# Elastic constant C44 and shear modulus for a set of crystals of space group P-3m1

The table lists the elastic constant C44 and shear modulus of 16 crystals of space group P-3m1. All values were calculated with EAM in LAMMPS.

| crystal | C44 (GPa) | shear modulus (GPa) |
|---|---|---|
| FePd | 38 | 47.1 |
| Fe3Co2Pd | 54 | 62.4 |
| CoAg | 41 | 47.1 |
| Ta4W5 | 102 | 109.9 |
| Fe3Co2Ni | 53 | 59.2 |
| Fe3Pd | 36 | 41.8 |
| FeCo3 | 48 | 51.8 |
| Co3Ni2Ag | 36 | 46.9 |
| Co5Pd | 58 | 60.1 |
| Fe3Co2Pt | 69 | 80.4 |
| Co3Pd2 | 53 | 59.3 |
| Co2NiW3 | 26 | 54.6 |
| Ni3Pd | 42 | 55.3 |
| Fe2Ni3 | 10 | 34.0 |
| Fe2Ni9Pt | 63 | 72.8 |
| FeNi4Pd | 51 | 58.6 |

The elastic constant C44 of Ta4W5 is 102 GPa, the highest in the table. The elastic constant C44 of Fe2Ni3 is 10 GPa, the lowest. In most cases, a higher elastic constant C44 goes with a higher shear modulus. FePd and Co2NiW3 go against this tendency. The elastic constant C44 of FePd is higher, 38 GPa against 26 GPa. Yet its shear modulus is lower, 47.1 GPa against 54.6 GPa.